For 8 films that contain chromium we calculated the work function and maximum atomic spin moment with LDA in CP2K. The values are set out in the following table. Structural relaxation was carried out separately, with PBE, prior to these calculations.

| crystal | crystal structure | film | work function (eV) | max. spin moment of an atom (μB) |
|---|---|---|---|---|
| MnCrTe2(11-20) | P-3m1 | 8.4 Å | 4.4 | 4.389 |
| CrGeTe2(10-10) | P-3m1 | 14.4 Å | 4.5 | 4.111 |
| CrSb(11-20) | NiAs type | 6.0 Å | 4.6 | 3.822 |
| CrNiTe2(11-20) | – | 8 Å, Te at the surface | 4.7 | 3.527 |
| CrAs(010) | Pnma | 7.2 Å | 4.8 | 3.320 |
| CrAgS2(11-20) | R3m | 7.1 Å | 5.1 | 3.250 |
| MnCr2Te6(001) | – | 8 Å, Cr at the surface | 5.1 | 3.526 |
| CrS2(110) | I-42d | 7.2 Å | 5.6 | 2.626 |

Broadly, work function and maximum atomic spin moment move in opposite directions: where the work function is larger, the maximum atomic spin moment is usually smaller. MnCr2Te6(001) and CrAs(010) are an exception: the work function of MnCr2Te6(001) is larger (5.1 eV against 4.8 eV), but its maximum atomic spin moment of 3.526 μB is larger than that of CrAs(010) (3.320 μB).

For work function, the extremes are CrS2(110) at 5.6 eV and MnCrTe2(11-20) at 4.4 eV, the former being the largest and the latter the smallest in the table. For the 4 entries that contain tellurium, the mean work function is 4.7 eV. The remaining entries have a mean of 5.0 eV.